Films with (001) faces: electron affinity, ionisation energy and surface energy

Table contents: electron affinity, ionisation energy and surface energy of 8 films with (001) faces, from PBEsol calculations performed with VASP.

| crystal | crystal structure | film | electron affinity (eV) | ionisation energy (eV) | surface energy (J/m²) |
|---|---|---|---|---|---|
| Al4GeO8(001) | C2/m | 22.7 Å | 4.6 | 6.663 | 1.658 |
| CaMoO4(001) | I4_1/a | 5.7 Å | 3.7 | 7.359 | 0.443 |
| PtSb2(001) | Pa-3 | 12.9 Å | 4.5 | 4.625 | 0.920 |
| Hg2P3Cl(001) | C2/c | 7.5 Å | 5.2 | 5.283 | 0.745 |
| TaNO(001) | P2_1/c | 10.2 Å | 5.2 | 6.958 | 1.895 |
| ZrHfO4(001) | P2/c | 5.3 Å | 2.2 | 5.927 | 1.285 |
| KHgS(001) | C2/m | 7.1 Å | 1.9 | 3.089 | 0.174 |
| KCl(001) | rock salt | 15.6 Å | 1.2 | 6.244 | 0.131 |

Crystals with a higher surface energy tend to have a larger electron affinity. Compared with Hg2P3Cl(001), ZrHfO4(001) has a higher surface energy (1.285 J/m² against 0.745 J/m²), while its electron affinity is smaller (2.2 eV against 5.2 eV).

Averaged over the 4 crystals that contain oxygen, the surface energy is 1.320 J/m². The other crystals average 0.492 J/m². The surface energy of TaNO(001), 1.895 J/m², is the maximum of the set. The minimum, 0.131 J/m², belongs to KCl(001).